**Mean nearest-neighbour distance and formation energy across crystals that contain zirconium**

We calculate the mean nearest-neighbour distance and formation energy of 14 crystals that contain zirconium with PBEsol, running the unnamed code, and collect the results in this table.

| crystal | structure | mean nearest-neighbour distance (Å) | formation energy (eV/atom) |
|---|---|---|---|
| ZrSi7C8 | Pm | 1.8949 | −0.1446 |
| ZrIn3N4 | Pm-3m | 2.3337 | −0.2060 |
| Zr3Sn3P5N3 | P-6 | 2.2198 | −0.2680 |
| ZrRuSi2Ge2 | C2 | 2.6300 | −0.3686 |
| MgZr2As3Cl | P4/mmm | 2.6315 | −0.9603 |
| ZrNb2WN4 | P3m1 | 2.1693 | −1.1479 |
| Zr4HfS10 | Immm | 2.6686 | −1.3463 |
| ZrHfN | Pmn2_1 | 2.2302 | −1.3654 |
| ZrTiCrN3 | P3m1 | 2.1134 | −1.4138 |
| ZrHfTi3MoN6 | Cm | 2.1101 | −1.6355 |
| Zr3NbN4 | P-6m2 | 2.2356 | −1.7227 |
| Zr3HfN4 | C2/m | 2.2516 | −1.9244 |
| Zr3TiO8 | Pm-3m | 2.1382 | −3.2953 |
| Zr2Hf2TiO10 | R-3m | 2.1349 | −3.3529 |

In these data, the mean nearest-neighbour distance does not follow the formation energy in any clear way. Zr4HfS10 has the largest mean nearest-neighbour distance in the table, at 2.6686 Å, and ZrSi7C8 has the smallest, at 1.8949 Å.